Crystals that contain iron: band gap and net spin moment per atom

Here are 6 crystals that contain iron. Their band gap and net spin moment per atom were calculated with HSE03 in the unnamed plane-wave code. The crystal structures used here were relaxed with PBE first.

```
crystal           band gap (eV)  net moment per atom (μB)
FeF3 (R-3c)               5.133                     0.000
FePO4 (P3_121)            3.754                     0.833
Na2MnFeF6 (C2/m)          3.001                     0.900
FeCuTeO (P3m1)            0.000                     1.061
FeCuSeO (P3m1)            0.000                     1.168
FeO (rock salt)           0.000                     2.001
```

Where the band gap is larger, the net spin moment per atom is mostly smaller. These results say nothing about whether each crystal can be synthesised, and a few of them exist only on paper.